# Degree of spin polarisation near the Fermi level, volume per atom and maximum atomic spin moment in crystals that contain sulfur from calculations

For 11 crystals that contain sulfur, the degree of spin polarisation near the Fermi level, volume per atom and maximum atomic spin moment were calculated with PBEsol. The calculations were done in VASP. The table shows the results.

```
crystal,degree of spin polarisation (%),volume per atom (Å³),max. spin moment of an atom (μB)
TbS (rock salt),93.37,20.478,5.6
Mn5SeS4 (Cm),34.65,21.323,4.2
Mn2NiSe2S (P3m1),25.25,15.973,3.8
Mn2FeSe2S (P3m1),5.24,15.749,3.8
FeCu2GeS4 (I-42m),48.30,17.827,3.0
ZrHfVS6 (P3m1),49.40,19.187,1.6
CdCoS2 (R3m),4.11,19.473,1.5
LiScVS4 (P2/m),91.92,17.615,1.0
Sr2RhS2O2 (I4/mmm),46.31,17.095,0.6
BaTi2Sb2S (P4/mmm),25.21,23.763,0.6
Co3Sn2S2 (R-3m),29.05,14.982,0.3
```

Knowing the maximum atomic spin moment of a crystal in this table does not help much to guess its degree of spin polarisation near the Fermi level. TbS has a degree of spin polarisation near the Fermi level of 93.37 %. This is the highest degree of spin polarisation near the Fermi level in the table. CdCoS2 has the lowest degree of spin polarisation near the Fermi level, at 4.11 %. The mean degree of spin polarisation near the Fermi level differs between two groups. It is 21.71 % for the 3 crystals that contain selenium. It is 48.46 % for the others.